For this exercise we took 9 crystals of four elements and calculated their formation energy and density with PBEsol, using GPAW. The results are in the table. We did not calculate the mean atomic mass. It came straight from the formula of each crystal.

```
crystal      structure  formation energy (eV/atom)  density (g/cm³)  mean atomic mass (u)
Ga3InSb2As2         Pm                     -0.1674             5.52                  89.7
Zn3CdTeSe3         R3m                     -0.5552             5.58                  84.1
Al3InSb2As2         Pm                     -0.2179             4.52                  73.6
SiGe8Sn6C5          Pm                      0.6328             5.76                  69.1
HfTiW2Si8         Amm2                     -0.3212             7.85                  68.2
Ba2NbSbS6        P-3m1                     -1.2185             4.38                  68.2
KYPb2O6          I-42m                     -1.6281             7.48                  63.8
Rb2SnPbF6       P4/mmm                     -2.4161             4.81                  61.1
HfTiVN3           P3m1                     -1.5990             9.01                  53.2
```

The formation energy was highest for SiGe8Sn6C5 at 0.6328 eV/atom and lowest for Rb2SnPbF6 at -2.4161 eV/atom. When we sorted the crystals by mean atomic mass, the formation energy mostly rose along with it: where the mean atomic mass was higher, the formation energy was usually higher too. The trend did not hold for every pair. Zn3CdTeSe3 had the higher mean atomic mass (84.1 u against 69.1 u), yet its formation energy (-0.5552 eV/atom) was lower than that of SiGe8Sn6C5 (0.6328 eV/atom). We compared SiGe8Sn6C5 and Ba2NbSbS6, which had nearly the same mean atomic mass: 69.1 u and 68.2 u. Their formation energy came out clearly different, at 0.6328 eV/atom and -1.2185 eV/atom.

Calculations like these did not tell us whether all of these crystals can actually be made. Some of them exist only on paper.